**Band gap, lattice parameter a and density of crystals of space group P-42m that contain sulfur**

Here we have 6 crystals of space group P-42m that contain sulfur, and the table gives their band gap, lattice parameter a and density as we calculate them with r2SCAN in GPAW. Unlike the other columns, the mean atomic mass follows from the formula rather than from the calculations.

```
crystal,mean atomic mass (u),band gap (eV),a (Å),density (g/cm³)
CaZn6CdS8,50.1,2.5,5.552,3.88
ZnIn2S4,60.5,2.0,5.570,4.19
Zn4Te2SeS,78.5,1.5,5.818,5.33
ZnCdHg2S4,88.4,0.8,5.780,6.08
CaCdHg6S8,100.8,0.6,5.978,6.25
Hg4Te2SeS,146.1,0.0,6.339,7.67
```

When the lattice parameter a goes up, the density mostly goes up with it. One exception shows up with Zn4Te2SeS and ZnCdHg2S4: Zn4Te2SeS has the larger lattice parameter a (5.818 Å against 5.780 Å), and still its density is lower, 5.33 g/cm³ against 6.08 g/cm³. The lattice parameter a runs from 5.552 Å for CaZn6CdS8 up to 6.339 Å for Hg4Te2SeS.